## Values of outward shift of the neighbours and maximum shift of a host atom for point defects in crystals that contain tin

Listed here are 15 point defects in crystals that contain tin together with their outward shift of the neighbours and maximum shift of a host atom. All values were obtained from PET-MAD-S 1.6+D3(BJ) calculations carried out in UPET 0.3.1.

```
crystal     crystal structure                                                                      defect  mean outward shift of neighbours (Å)  max. shift of a host atom (Å)
ZrSnSe4                 P-3m1                                                Sn vacancy, cell of 23 atoms                                  −0.2                          1.316
SnSe2               CdI2 type                                                Sn vacancy, cell of 26 atoms                                  −0.1                          0.823
Si5SnC6                    Pm                                  Si vacancy (site 3 of 5), cell of 23 atoms                                   0.3                          0.743
TiSn2Se6                P-3m1                                                Ti vacancy, cell of 35 atoms                                   0.0                          0.638
Hf2SnSe3S3               P3m1                                   S vacancy (site 2 of 3), cell of 62 atoms                                   0.1                          0.630
NaSn2BiO6                  R3                                  Sn vacancy (site 1 of 2), cell of 29 atoms                                   0.3                          0.566
SnC                    P6_3mc                            Sn-on-C antisite (site 1 of 3), cell of 48 atoms                                   0.4                          0.562
Ge5Sn3                   P3m1                                  Sn vacancy (site 3 of 3), cell of 31 atoms                                  −0.4                          0.433
SiGeSnN4                   Pm                           Ge-on-Sn antisite (site 1 of 2), cell of 28 atoms                                  −0.2                          0.257
SnS2                        –                                   S-on-Sn antisite, sheet, cell of 36 atoms                                  −0.1                          0.126
SnO2                 P4_2/mnm                                                 O vacancy, cell of 23 atoms                                  −0.1                          0.119
SiGe2Sn                 I-42d  Ge-on-Sn antisite, −3% biaxial strain in the (001) plane, cell of 32 atoms                                  −0.1                          0.117
GeSnSe3S                 P3m1                                          S-on-Sn antisite, cell of 24 atoms                                  −0.1                          0.089
Sn2SeS3                  P3m1                  Se-on-Sn antisite (next to 3 S and 3 Se), cell of 24 atoms                                   0.0                          0.051
Sn3Se2S4                    –           Se-on-Sn antisite (next to 5 S and 1 Se), sheet, cell of 27 atoms                                   0.0                          0.028
```

Values of the maximum shift of a host atom extend from 1.316 Å in the case of the Sn vacancy in ZrSnSe4 to 0.028 Å in the case of the Se-on-Sn antisite in Sn3Se2S4. Knowing the maximum shift of a host atom of a crystal in this table gives little indication of its outward shift of the neighbours. For the 5 crystals that contain sulfur, the mean maximum shift of a host atom comes to 0.185 Å, whereas the other crystals average 0.557 Å.